We calculated the Young's modulus, bulk modulus and minimum optical phonon frequency of 8 crystals of two elements. The method was SevenNet-0, and the program was SevenNet 0.13.0.

| crystal | Young's modulus (GPa) | bulk modulus (GPa) | min. optical phonon at Γ (cm⁻¹) |
|---|---|---|---|
| WB3 (R-3m) | 309.31 | 287.03 | 121.7 |
| CoNi8 (I4/mmm) | 216.41 | 223.34 | 174.1 |
| Co2Rh (P-3m1) | 189.17 | 253.66 | 55.6 |
| Cu3Ir (R-3m) | 122.07 | 169.09 | 57.3 |
| Fe5Ni3 (C222) | 111.12 | 126.61 | 95.1 |
| Al8Co3 (C2/m) | 79.06 | 124.96 | 87.2 |
| Ta3Cu2 (I4/mmm) | 69.67 | 200.55 | 69.5 |
| Zr3Tl (Pm-3n) | 40.19 | 91.89 | 31.4 |

The Young's modulus ranges from 40.19 GPa for Zr3Tl to 309.31 GPa for WB3. In most cases, a crystal with a higher bulk modulus also has a higher Young's modulus. This is a tendency, not a law. Fe5Ni3 and Ta3Cu2 are a counterexample. With 200.55 GPa against 126.61 GPa, Ta3Cu2 has the higher bulk modulus. But its Young's modulus is lower: 69.67 GPa, against 111.12 GPa for Fe5Ni3.